**Density, volume per atom and formation energy for a set of crystals of space group P6_3/mmc**

Calculations with HSE06 in the unnamed code have given us the density, volume per atom and formation energy of 8 crystals of space group P6_3/mmc, which are set out in the table below. Unlike the other columns, the mean atomic mass was not calculated but taken from the formula of each crystal.

| crystal | density (g/cm³) | volume per atom (Å³) | formation energy (eV/atom) | mean atomic mass (u) |
|---|---|---|---|---|
| CdWN2 | 12.090 | 11.13 | -0.03 | 81.07 |
| Cr3Ge | 7.909 | 12.00 | 0.79 | 57.15 |
| Mg3N2 | 2.689 | 12.46 | -0.71 | 20.19 |
| Nb2Al3Pt | 8.254 | 15.49 | -0.81 | 76.97 |
| TiAl3 | 3.417 | 15.65 | -0.35 | 32.20 |
| Ti2Al | 4.163 | 16.32 | -0.35 | 40.91 |
| SrIrAs | 8.459 | 23.21 | -0.74 | 118.25 |
| SrPdAs | 6.272 | 23.74 | -1.10 | 89.65 |

In most cases, the crystals whose formation energy is higher are those whose volume per atom is smaller. The comparison between Ti2Al and Nb2Al3Pt runs the other way. Although the formation energy of Ti2Al is higher, at -0.35 eV/atom against -0.81 eV/atom, its volume per atom is larger, at 16.32 Å³ against 15.49 Å³. Of all the entries, SrPdAs shows the largest volume per atom, namely 23.74 Å³, and CdWN2 the smallest, namely 11.13 Å³.